# Computed shear modulus, longitudinal speed of sound and volume per atom of crystals of space group C2/c

Listed below are the shear modulus, longitudinal speed of sound and volume per atom of 7 crystals of space group C2/c. The values were calculated with UPET 0.3.1 at the PET-MAD-S 1.6 level.

| crystal | shear modulus (GPa) | longitudinal speed of sound (km/s) | volume per atom (Å³) |
|---|---|---|---|
| CsReN2F2 | 12 | 2.861 | 19.443 |
| TiO2 | 13 | 4.291 | 16.146 |
| BaTiS4 | 13 | 4.089 | 27.976 |
| Sn3TeSe2 | 22 | 3.421 | 29.190 |
| HfZn3AlGa2 | 48 | 4.548 | 17.798 |
| AlHgW2O8 | 52 | 4.177 | 11.599 |
| AlCuW2O8 | 63 | 5.645 | 10.409 |

Among the crystals listed, AlCuW2O8 exhibits the highest shear modulus, at 63 GPa, while CsReN2F2 exhibits the lowest, at 12 GPa. A broad positive correlation between longitudinal speed of sound and shear modulus is observed, with a higher longitudinal speed of sound mostly going together with a higher shear modulus. One counterexample is found in TiO2, whose longitudinal speed of sound is higher than that of Sn3TeSe2 (4.291 km/s against 3.421 km/s) while its shear modulus is lower (13 GPa against 22 GPa). The mean shear modulus is 54 GPa for the 3 members that contain aluminium and 15 GPa for the remainder of the set.